Table of density, volume per atom, maximum zone-centre phonon frequency without LO shift and minimum optical phonon frequency for crystals of two elements

The table below lists the density, volume per atom, maximum zone-centre phonon frequency without LO shift and minimum optical phonon frequency of 12 crystals of two elements, all calculated with r2SCAN in the unnamed plane-wave code.

```
crystal    structure  density (g/cm³)  volume per atom (Å³)  max. phonon at Γ, no LO shift (cm⁻¹)  min. optical phonon at Γ (cm⁻¹)
LuPt3     Cu3Au type            18.96                16.643                                 166.2                           117.23
Hf3Sn          Fm-3m            12.73                21.333                                 159.4                            91.73
ScAu2    cubic Laves            12.56                19.343                                 231.7                           -59.02
PtSi            Pnma            12.29                15.078                                 411.1                           -28.63
HfSi            Cmmm             9.80                17.509                                 318.4                            92.55
Nb3Ag     Cu3Au type             9.04                17.751                                 219.9                           138.37
ZnTe          P6_422             6.18                25.916                                 190.4                            52.08
Ge3C            P3m1             5.58                17.112                                 622.0                            74.21
MgZr3         I4/mmm             5.50                22.512                                 267.6                           104.79
VB2           P6/mmm             5.18                 7.753                                 935.9                           479.48
SrF2           P-62m             4.78                14.543                                 392.0                            64.05
LaB2          I4/mmm             4.59                19.345                                1121.1                           124.23
```

The density ranges from 4.59 g/cm³ for LaB2 up to 18.96 g/cm³ for LuPt3. As a rough guide, the crystals whose maximum zone-centre phonon frequency without LO shift is higher are mostly the ones whose density is lower. Compare PtSi with ZnTe: the maximum zone-centre phonon frequency without LO shift is 411.1 cm⁻¹ for PtSi and 190.4 cm⁻¹ for ZnTe, so PtSi has the higher maximum zone-centre phonon frequency without LO shift. Even so, its density of 12.29 g/cm³ is higher than the 6.18 g/cm³ of ZnTe.

A negative number in the frequency column should be read as an imaginary frequency. Where one appears, the structure cannot be stable in this form.